### Table of ionisation energy, mean nearest-neighbour distance and electron affinity for sheets that contain hafnium

Below are the ionisation energy, mean nearest-neighbour distance and electron affinity of 8 sheets that contain hafnium. They were calculated, not measured. The method was WC, and the program was SIESTA 5.4.2.

| crystal | ionisation energy (eV) | mean nearest-neighbour distance (Å) | electron affinity (eV) |
|---|---|---|---|
| ZrHf2S6 | 6.383 | 2.54 | 5.3 |
| HfSe2 | 5.589 | 2.67 | 5.0 |
| ZrHfSn2S8 | 6.630 | 2.54 | 5.4 |
| ZrHfSe2S2 | 5.745 | 2.58 | 5.3 |
| ZrHf2Se6 | 5.692 | 2.67 | 5.2 |
| HfSn3S8 | 6.621 | 2.58 | 6.0 |
| ZrHfSn2Se8 | 5.977 | 2.68 | 5.4 |
| HfSe3 | 5.316 | 2.57 | 5.2 |

- The electron affinity ranges from 5.0 eV for HfSe2 to 6.0 eV for HfSn3S8.
- The table shows a tendency. A larger electron affinity usually comes with a higher ionisation energy.
- An exception appears with HfSn3S8 and ZrHfSn2S8. With 6.0 eV, HfSn3S8 has the larger electron affinity, while ZrHfSn2S8 has 5.4 eV. The ionisation energy of HfSn3S8, 6.621 eV, is lower than the 6.630 eV of ZrHfSn2S8.
- Taken together, the 3 crystals that contain tin average 5.6 eV in electron affinity. The remaining crystals average 5.2 eV.